The following table gives calculated values of electron affinity, band gap and ionisation energy for 7 films that contain strontium. The calculations were carried out in VASP at the SCAN level. The crystal structures were taken from an earlier relaxation with r2SCAN.

| crystal | crystal structure | film | electron affinity (eV) | band gap (eV) | ionisation energy (eV) |
|---|---|---|---|---|---|
| SrAlSnH(11-20) | P3m1 | 8.9 Å | 3.48 | 0.516 | 4.00 |
| Sr3As4(010) | Fdd2 | 13.3 Å | 2.65 | 0.848 | 3.50 |
| SrTe(001) | rock salt | 13.4 Å | 2.46 | 2.269 | 4.73 |
| Sr2TaGaO6(100) | I4/m | 11.1 Å | 2.42 | 3.691 | 6.12 |
| SrCaOsH6(110) | F-43m | 10.4 Å | 1.80 | 2.283 | 4.09 |
| SrS(110) | rock salt | 4.2 Å | 1.64 | 3.159 | 4.80 |
| SrCl2(110) | fluorite | 17.1 Å | 1.16 | 5.306 | 6.47 |

A general tendency emerges from the data, in that a larger band gap is usually found in crystals with a higher ionisation energy. An exception to the trend appears when SrAlSnH(11-20) is compared with Sr3As4(010). The ionisation energy of SrAlSnH(11-20), 4.00 eV, is higher than that of Sr3As4(010), 3.50 eV, and still its band gap is smaller, 0.516 eV against 0.848 eV. The calculated band gap reaches its largest value for SrCl2(110), namely 5.306 eV, and its smallest for SrAlSnH(11-20), namely 0.516 eV.